Effective electron mass and lattice parameter a across crystals of space group P3m1

The table below lists effective electron mass and lattice parameter a for 12 crystals of space group P3m1, all calculated with LDA in GPAW.

```
crystal     electron mass (mₑ)  a (Å)
GaBN2                      0.4   2.88
ScAl2GaN4                  0.8   3.20
W2Se3S                     0.4   3.22
Zn3BeSeS3                  0.2   3.70
Al3Ga5Se8                  0.4   3.71
AlGaAsP                    0.3   3.90
Zn6Te2SeS3                 0.1   3.93
ZnCd3S4                    0.1   3.97
MgCdHgS3                   0.1   4.06
MgZnCdTe3                  0.1   4.41
MgZnCd2Te4                 0.1   4.42
CdPbTe2                    0.3   4.50
```

The lattice parameter a runs from 2.88 Å for GaBN2 up to 4.50 Å for CdPbTe2. Lattice parameter a and effective electron mass tend to move in opposite directions here: where the lattice parameter a is larger, the effective electron mass is mostly smaller. Not every pair follows it. For CdPbTe2 the lattice parameter a is 4.50 Å and for Zn6Te2SeS3 it is 3.93 Å, but the effective electron mass of CdPbTe2 (0.3 mₑ) is larger than that of Zn6Te2SeS3 (0.1 mₑ).

Calculations of this kind don't show whether all of these crystals can be made, and some exist only on paper.